## Density, volume per atom and formation energy of crystals of space group C2/m

For 8 crystals of space group C2/m, we calculated the density, volume per atom and formation energy with PET-OMAD-S, using UPET. The results are collected in the table below. The mean atomic mass is given for reference and follows from the formula, not from the calculations.

```
crystal	density (g/cm³)	mean atomic mass (u)	volume per atom (Å³)	formation energy (eV/atom)
Y3Sc4N7	5.2	39	12.495	-1.955
Ge5Sn2Se7	6.0	82	22.862	-0.289
Ta2Nb4C3	10.3	86	13.753	-0.583
Ta4Nb2N3	13.4	106	13.136	-1.085
Hf8C3N3	13.3	108	13.463	-1.302
Pb2TeSe	8.3	155	30.892	-0.441
Hf4CuAu	14.1	162	19.073	-0.302
InPt4Sb	14.7	169	19.098	-0.236
```

As a rule, though not without exceptions, the crystals with the higher formation energies also show the larger volumes per atom. An example that departs from the trend is InPt4Sb. Its formation energy of −0.236 eV/atom lies above the −0.441 eV/atom of Pb2TeSe, yet its volume per atom is smaller: 19.098 Å³ against 30.892 Å³.

Of all entries, InPt4Sb shows the highest formation energy and Y3Sc4N7 the lowest, at −0.236 eV/atom and −1.955 eV/atom respectively. The 3 crystals that contain nitrogen have a mean formation energy of −1.447 eV/atom, the others one of −0.370 eV/atom.